The table below lists change in volume per atom and distance to the site's neighbours for 10 point defects in crystals that contain germanium, calculated with PBEsol in VASP.

<table>
<tr><th>crystal</th><th>crystal structure</th><th>defect</th><th>change in volume (%)</th><th>mean distance to neighbours (Å)</th></tr>
<tr><td>Mn3Ge</td><td>Cu3Au type</td><td>25% Si</td><td>-1.139</td><td>2.514</td></tr>
<tr><td>Mg4GeSn</td><td>P4/mmm</td><td>N-doped, cell of 24 atoms</td><td>-0.997</td><td>2.894</td></tr>
<tr><td>Ge4Te3S</td><td>Pm</td><td>8.33% Bi</td><td>-0.294</td><td>2.954</td></tr>
<tr><td>Ge2TeSe</td><td>Cm</td><td>25% Bi, −1% biaxial strain in the (010) plane</td><td>-0.273</td><td>2.916</td></tr>
<tr><td>SiGe</td><td>Cm</td><td>20% As</td><td>-0.169</td><td>2.429</td></tr>
<tr><td>Si6GeSn4C</td><td>Pm</td><td>8.33% Al</td><td>0.066</td><td>2.444</td></tr>
<tr><td>GeO2</td><td>P4_2/mnm</td><td>B-doped, cell of 24 atoms</td><td>0.117</td><td>1.983</td></tr>
<tr><td>LaCrGe3</td><td>P6_3/mmc</td><td>25% Sr</td><td>0.666</td><td>3.151</td></tr>
<tr><td>MgZnGeSnO6</td><td>R3</td><td>In-doped, cell of 40 atoms</td><td>3.038</td><td>2.183</td></tr>
<tr><td>W2Mo2Si5Ge3</td><td>Amm2</td><td>25% Sn</td><td>4.416</td><td>2.774</td></tr>
</table>

The largest change in volume per atom in the table belongs to W2Mo2Si5Ge3 with 25% Sn at 4.416 %, the smallest to Mn3Ge with 25% Si at -1.139 %. No clear link between distance to the site's neighbours and change in volume per atom appears in these data.